Crystals of space group Cm and their calculated formation energy, volume per atom and density

For 13 crystals of space group Cm, I computed the formation energy, volume per atom and density with GPAW at the PBE level, and the results are collected in the following table. The mean atomic mass is fixed by the formula of each crystal and is therefore not a calculated result.

```
crystal       formation energy (eV/atom)  volume per atom (Å³)  mean atomic mass (u)  density (g/cm³)
Nb6AsP5                            -0.98                  16.3                  65.6              6.7
TaNbP4                             -0.73                  16.1                  66.3              6.8
Be6TeSe5                           -0.71                  18.3                  48.0              4.4
Na3Li2Ag3Se4                       -0.67                  24.2                  60.2              4.1
Zr2HfTiSi8                         -0.60                  16.2                  52.8              5.4
Al2GaAs2P                          -0.48                  22.8                  50.8              3.7
AlInP2                             -0.44                  23.4                  50.9              3.6
AlGaIn2As4                         -0.32                  26.4                  78.3              4.9
In3AsP2                            -0.25                  27.3                  80.2              4.9
Ge3SnTe3Se                         -0.16                  28.1                  99.8              5.9
VMoH                               -0.09                  10.6                  49.3              7.7
Si6GeC5                             0.05                  12.0                  25.1              3.5
Si2GeSn2C3                          0.56                  16.2                  50.3              5.2
```

At 28.1 Å³, the volume per atom of Ge3SnTe3Se is the largest in the set. The smallest volume per atom belongs to VMoH, with 10.6 Å³. A higher mean atomic mass usually goes together with a larger volume per atom in this table.

Compared with Al2GaAs2P, TaNbP4 has a higher mean atomic mass, 66.3 u against 50.8 u. Its volume per atom, however, is smaller: 16.1 Å³ for TaNbP4 and 22.8 Å³ for Al2GaAs2P. Nb6AsP5 and AlInP2 form another exception. In my results the mean atomic mass of Nb6AsP5 is 65.6 u and that of AlInP2 is 50.9 u, making it the higher mean atomic mass of the two. The volume per atom of Nb6AsP5, however, is 16.3 Å³, which is smaller than the 23.4 Å³ found for AlInP2. AlInP2 and Si2GeSn2C3 have nearly the same mean atomic mass (50.9 u and 50.3 u), yet their volumes per atom differ clearly: 23.4 Å³ against 16.2 Å³.